**Calculated densities of states at the Fermi level of crystals of three elements**

Calculations with SCAN, run in VASP, provide the densities of states at the Fermi level of the 8 crystals of three elements below. Before these calculations, a relaxation with PBE fixed the crystal structures. Unlike the other columns, the mean atomic mass follows directly from the formula, not from the calculations.

| crystal | structure | mean atomic mass (u) | DOS at the Fermi level (states/eV per atom) |
|---|---|---|---|
| NiPtGe2 | Pmn2_1 | 99.76 | 0.307 |
| AuSbS2 | C2/m | 95.71 | 0.211 |
| ReWO6 | P4/mmm | 58.26 | 0.158 |
| ZrNbC2 | R-3m | 52.04 | 0.314 |
| CrWO6 | P4/mmm | 41.48 | 0.365 |
| WSO6 | P4/mmm | 38.99 | 0.528 |
| GdB5C | P4mm | 31.90 | 0.270 |
| LaB5C | P4mm | 29.28 | 0.195 |

The table reveals no clear link between the density of states at the Fermi level and the mean atomic mass.